Table of crystals that contain sodium: minimum direct gaps

Below, the minimum direct gaps of 17 crystals that contain sodium are shown. These values were obtained from WC calculations in Quantum ESPRESSO. Before these calculations, the structures had been relaxed with PBEsol. Unlike the other columns, the mean atomic mass is taken from the formula. No calculation is needed for it.

```json
[
  {"crystal": "Na2AlH4ClO4 (P4/nmm)", "mean atomic mass (u)": 14.70, "minimum direct gap (eV)": 4.525},
  {"crystal": "Na2ScH4ClO4 (P4/nmm)", "mean atomic mass (u)": 16.20, "minimum direct gap (eV)": 4.538},
  {"crystal": "Na2GaH4ClO4 (P4/nmm)", "mean atomic mass (u)": 18.27, "minimum direct gap (eV)": 4.172},
  {"crystal": "Na2InH4ClO4 (P4/nmm)", "mean atomic mass (u)": 22.02, "minimum direct gap (eV)": 3.414},
  {"crystal": "NaLiNb2O6 (R3)", "mean atomic mass (u)": 31.17, "minimum direct gap (eV)": 3.172},
  {"crystal": "NaAsCO (R3m)", "mean atomic mass (u)": 31.48, "minimum direct gap (eV)": 3.126},
  {"crystal": "Na4Mg2SeS3 (Fmm2)", "mean atomic mass (u)": 31.57, "minimum direct gap (eV)": 2.569},
  {"crystal": "NaNbO3 (Pm)", "mean atomic mass (u)": 32.78, "minimum direct gap (eV)": 2.873},
  {"crystal": "NaNbO3 (cubic perovskite)", "mean atomic mass (u)": 32.78, "minimum direct gap (eV)": 2.384},
  {"crystal": "NaNbSO2 (P4/mmm)", "mean atomic mass (u)": 35.99, "minimum direct gap (eV)": 0.922},
  {"crystal": "NaSbO3 (Pnma)", "mean atomic mass (u)": 38.55, "minimum direct gap (eV)": 1.457},
  {"crystal": "Na2WSnO6 (R-3)", "mean atomic mass (u)": 44.45, "minimum direct gap (eV)": 3.059},
  {"crystal": "NaInS2 (R-3m)", "mean atomic mass (u)": 50.48, "minimum direct gap (eV)": 2.003},
  {"crystal": "NaTaSO2 (P4/mmm)", "mean atomic mass (u)": 53.60, "minimum direct gap (eV)": 1.379},
  {"crystal": "NaLiBi2O6 (R3)", "mean atomic mass (u)": 54.39, "minimum direct gap (eV)": 0.697},
  {"crystal": "NaLiAs2Se4 (Cm)", "mean atomic mass (u)": 61.96, "minimum direct gap (eV)": 0.577},
  {"crystal": "KNaGa2Te4 (I422)", "mean atomic mass (u)": 88.99, "minimum direct gap (eV)": 0.519}
]
```

At the top of the range in minimum direct gap stands Na2ScH4ClO4, with 4.538 eV. At the bottom stands KNaGa2Te4, with 0.519 eV. When the crystals are compared, a larger minimum direct gap is usually matched by a lower mean atomic mass. Against this tendency, the mean atomic mass of Na2WSnO6 (44.45 u) is higher than that of NaNbO3 (cubic perovskite) (32.78 u), although Na2WSnO6 has a larger minimum direct gap (3.059 eV against 2.384 eV). If only the 4 crystals that contain chlorine are taken, the mean minimum direct gap is 4.162 eV. For the others, the mean is 1.903 eV. Down one group, with all else kept, the minimum direct gap falls step by step: Na2AlH4ClO4 4.525 eV, Na2GaH4ClO4 4.172 eV, Na2InH4ClO4 3.414 eV.